### Notes on point defects in crystals that contain titanium: density of states near the Fermi level, distance to the site's neighbours and change in volume per atom

Below you find the density of states near the Fermi level, distance to the site's neighbours and change in volume per atom for 6 point defects in crystals that contain titanium. The numbers are calculated values. We used PBEsol in Quantum ESPRESSO.

\begin{tabular}{lrrrrr}
\hline
crystal & crystal structure & defect & DOS within 0.4 eV of the Fermi level (states/eV per atom) & mean distance to neighbours (Å) & change in volume (\%) \\
\hline
TiNbPb2O6 & P4/mmm & 16.7\% N & 0.001 & 2.0736 & 2.9 \\
TiNbC2 & R-3m & 7.14\% B & 0.307 & 2.2254 & 0.7 \\
Zr2TiN3 & Immm & 6.67\% O & 0.389 & 2.3113 & 0.2 \\
Ti2TaWN4 & P3m1 & 12.5\% O & 0.404 & 2.2325 & 0.0 \\
TiO & NiAs type & Pb-doped, cell of 36 atoms & 0.460 & 2.4683 & 4.8 \\
Ti3Co3Si2Ge & P-62m & 16.7\% Sb & 0.748 & 2.6360 & 2.7 \\
\hline
\end{tabular}

Of all crystals here, Ti3Co3Si2Ge with 16.7% Sb has the highest density of states near the Fermi level: 0.748 states/eV per atom. TiNbPb2O6 with 16.7% N has the lowest density of states near the Fermi level: 0.001 states/eV per atom. Compare the distance to the site's neighbours with the density of states near the Fermi level. On the whole, a larger distance to the site's neighbours comes with a higher density of states near the Fermi level. Zr2TiN3 with 6.67% O and Ti2TaWN4 with 12.5% O break the pattern. Zr2TiN3 with 6.67% O has the larger distance to the site's neighbours, at 2.3113 Å against 2.2325 Å. Its density of states near the Fermi level, 0.389 states/eV per atom, is lower than the 0.404 states/eV per atom of Ti2TaWN4 with 12.5% O.